# Point defects in crystals that contain boron: maximum gap near the Fermi level, defect formation energy and maximum shift of a host atom

The table below lists the maximum gap near the Fermi level, defect formation energy and maximum shift of a host atom of 7 point defects in crystals that contain boron, all calculated with PBEsol in VASP.

```
crystal    crystal structure                                              defect  max. gap near the Fermi level (eV)  defect formation energy (eV)  max. shift of a host atom (Å)
B                       R-3m                   He interstitial, cell of 49 atoms                                 1.3                          1.45                            0.0
Al2GaB3N6               P31m                 Ga-on-Al antisite, cell of 36 atoms                                 3.8                          1.92                            0.0
B6AsP5                    Cm    As-on-P antisite (site 5 of 5), cell of 36 atoms                                 1.0                          0.92                            0.1
GaBO3                   R-3c                    H interstitial, cell of 41 atoms                                 4.1                          2.91                            0.2
B3AsP2                 I-4m2  B vacancy (next to 2 As and 2 P), cell of 29 atoms                                 0.4                          3.04                            0.2
K3Na3B2S6                P-1           S vacancy (site 2 of 3), cell of 27 atoms                                 1.3                          3.81                            0.3
BN               zinc blende                    N interstitial, cell of 55 atoms                                 1.6                         12.02                            0.6
```

Crystals with a higher defect formation energy mostly have a larger maximum shift of a host atom as well. The tendency does not hold everywhere. Compare the Ga-on-Al antisite in Al2GaB3N6 and the As-on-P antisite in B6AsP5: the defect formation energy is 1.92 eV for the Ga-on-Al antisite in Al2GaB3N6 and 0.92 eV for the As-on-P antisite in B6AsP5, while the maximum shift of a host atom is 0.0 Å for the Ga-on-Al antisite in Al2GaB3N6 and 0.1 Å for the As-on-P antisite in B6AsP5, so the maximum shift of a host atom of the Ga-on-Al antisite in Al2GaB3N6 is smaller. Of the crystals in the table, the N interstitial in BN has the highest defect formation energy, at 12.02 eV, and the As-on-P antisite in B6AsP5 has the lowest defect formation energy, at 0.92 eV. The defects considered here are neutral, with energies given for atoms exchanged with the pure elements.